This table holds calculated density and volume per atom for 7 crystals that contain molybdenum. The method was PET-OMAD-S, and the program was UPET. The mean atomic masses are fixed by the formulas and were not calculated.

| crystal | structure | density (g/cm³) | volume per atom (Å³) | mean atomic mass (u) |
|---|---|---|---|---|
| SrMoO4 | I4_1/a | 4.77 | 14.4 | 41.3 |
| MoTeO6 | P6/mmm | 4.35 | 15.2 | 39.9 |
| WMoO6 | Pmm2 | 5.58 | 14.0 | 47.0 |
| Hf3MoN2 | Imm2 | 12.79 | 14.3 | 109.9 |
| TaNb2MoAs4 | Pmm2 | 9.45 | 16.8 | 95.3 |
| NbMo | P4/nmm | 9.59 | 16.4 | 94.4 |
| Ba3Mo2O7 | I4/mmm | 6.92 | 14.3 | 59.7 |

Where the mean atomic mass is higher, the density is mostly higher too. The tendency fails for TaNb2MoAs4 and NbMo: mean atomic mass 95.3 u against 94.4 u, density 9.45 g/cm³ against 9.59 g/cm³. The crystal with the higher mean atomic mass, TaNb2MoAs4, has the lower density. At the ends of the density range stand MoTeO6, with 4.35 g/cm³, and Hf3MoN2, with 12.79 g/cm³. Split by whether they contain oxygen, the crystals give mean densities of 5.40 g/cm³ for the 4 that do and 10.61 g/cm³ for the others.